## Densities for a set of crystals of space group I-4 that contain sulfur

For 12 crystals of space group I-4 that contain sulfur, the densities were calculated with PBEsol, using VASP. The values are collected below. The column for mean atomic mass is taken from the formula alone.

```
crystal     mean atomic mass (u)  density (g/cm³)
MgHg4S5                    98.70            6.593
NiCu2PbS4                  65.15            5.663
Cu2HgGeS4                  66.07            5.602
ZrHf2TiS8                  62.71            5.304
InTlTeS4                   82.15            5.260
CuAg2AsS4                  60.31            4.921
Ga4Ge2SeS                  66.90            4.884
ScInAg2S4                  62.97            4.443
YGaCu2S4                   51.75            4.238
MgAg2GeS4                  55.11            4.210
MgZnGaCuS4                 43.90            3.732
ZrSnS4                     56.36            3.359
```

In most cases a crystal whose density is higher than another's also has a mean atomic mass that is higher. One case against the tendency: NiCu2PbS4 has a density of 5.663 g/cm³ and InTlTeS4 one of 5.260 g/cm³, but the mean atomic mass of NiCu2PbS4 (65.15 u) is lower than that of InTlTeS4 (82.15 u). The density of InTlTeS4 is lower than that of NiCu2PbS4 even though its atoms are heavier. The reason is that they take up more room, 25.94 Å³ per atom against 19.10 Å³. Density is mean atomic mass divided by volume per atom, so the extra volume more than offsets the extra mass. Of the crystals in the table, MgHg4S5 has the highest density, 6.593 g/cm³, and ZrSnS4 the lowest, 3.359 g/cm³.